This table collects band gap and ionisation energy for 12 films with (11-20) faces, each calculated with HSE06 in VASP. Before these calculations, all structures had been relaxed with PBEsol.

```
crystal          crystal structure                     film  band gap (eV)  ionisation energy (eV)
Li2BrCl(11-20)                P3m1                   12.0 Å           6.50                     8.1
MgZn2S3(11-20)                P3m1                    7.7 Å           3.90                     6.9
CdZnS2(11-20)                  R3m                    9.8 Å           3.07                     6.7
Na3I2Br(11-20)               P-6m2                    6.5 Å           4.50                     6.6
LiCuBrCl(11-20)               P3m1                    9.7 Å           3.89                     6.4
Al5As2P3(11-20)                R3m                    7.9 Å           1.94                     6.1
Cd2PCl(11-20)                 P3m1                    6.5 Å           1.98                     5.8
Ge2TeS(11-20)                  R3m                    8.0 Å           1.17                     5.1
VGaC2(11-20)                P6_3mc                    6.6 Å           1.26                     4.9
YInTeSe(11-20)                 R3m                    6.3 Å           1.69                     4.6
PbTe(11-20)                      –  11 Å, Pb at the surface           0.17                     4.4
Mg4SiGe(11-20)                R-3m                   11.2 Å           0.62                     4.2
```

Of all entries, Li2BrCl(11-20) has the largest band gap (6.50 eV) and PbTe(11-20) the smallest (0.17 eV). Crystals with a larger band gap mostly have a higher ionisation energy as well.

Compare YInTeSe(11-20) with Ge2TeS(11-20). YInTeSe(11-20) has the larger band gap, 1.69 eV against 1.17 eV, and still its ionisation energy of 4.6 eV is lower than the 5.1 eV of Ge2TeS(11-20). For the 3 entries that contain bromine, the mean band gap comes to 4.96 eV, while the rest come to 1.76 eV.